# Elastic constant C12, minimum optical phonon frequency and formation energy of crystals of four elements

Using PET-OMAD-S in UPET, we computed the elastic constant C12, minimum optical phonon frequency and formation energy of 15 crystals of four elements. The table summarizes what came out.

\begin{tabular}{lrrrr}
\hline
crystal & structure & C12 (GPa) & min. optical phonon at Γ (cm⁻¹) & formation energy (eV/atom) \\
\hline
GaInSb2N4 & R3m & 126.12 & 71.7 & 0.40 \\
Zn4GaCdOs2 & R-3m & 131.97 & 45.6 & 0.32 \\
Ag2PbAsP & P4mm & 50.38 & 41.3 & 0.24 \\
Cu4BN2Cl & P4/mmm & 106.36 & 49.4 & 0.10 \\
CdSnTeSe & P4/mmm & 51.31 & -43.5 & -0.33 \\
ZnHgTeS & R3m & 38.42 & 29.8 & -0.34 \\
MgCuPdSn & F-43m & 100.64 & 89.0 & -0.40 \\
AlInB2N4 & R3m & 214.70 & 95.8 & -0.49 \\
ZnCd2TeSe2 & P3m1 & 38.67 & 29.4 & -0.52 \\
Mg2ZnCd2Te5 & R3m & 30.29 & 19.0 & -0.55 \\
ZrNbSiC & R3m & 104.83 & 151.7 & -0.68 \\
Hf2W2PbS6 & P4/mmm & 39.81 & -71.3 & -0.72 \\
YAl2GaN4 & P-42m & 140.58 & 146.3 & -1.13 \\
ZrHf2C2N & P3m1 & 120.42 & 112.8 & -1.37 \\
YSc2GaN4 & I4/mmm & 79.02 & -144.8 & -1.45 \\
\hline
\end{tabular}

The table shows a positive tendency between minimum optical phonon frequency and elastic constant C12. A higher minimum optical phonon frequency mostly comes with a higher elastic constant C12. When ZnHgTeS and YSc2GaN4 are compared, the tendency is reversed: ZnHgTeS has the higher minimum optical phonon frequency, 29.8 cm⁻¹ against −144.8 cm⁻¹, yet its elastic constant C12 is lower, 38.42 GPa against 79.02 GPa. A second exception is ZrNbSiC, which has a higher minimum optical phonon frequency than Zn4GaCdOs2 (151.7 cm⁻¹ against 45.6 cm⁻¹), yet its elastic constant C12 is lower than that of Zn4GaCdOs2 (104.83 GPa against 131.97 GPa).

Check the table for negative phonon frequencies before using a structure. A negative value stands for an imaginary frequency, and so the structure is not stable in this form. Whether all of these crystals can be made is not something these calculations show, and a few exist only on paper.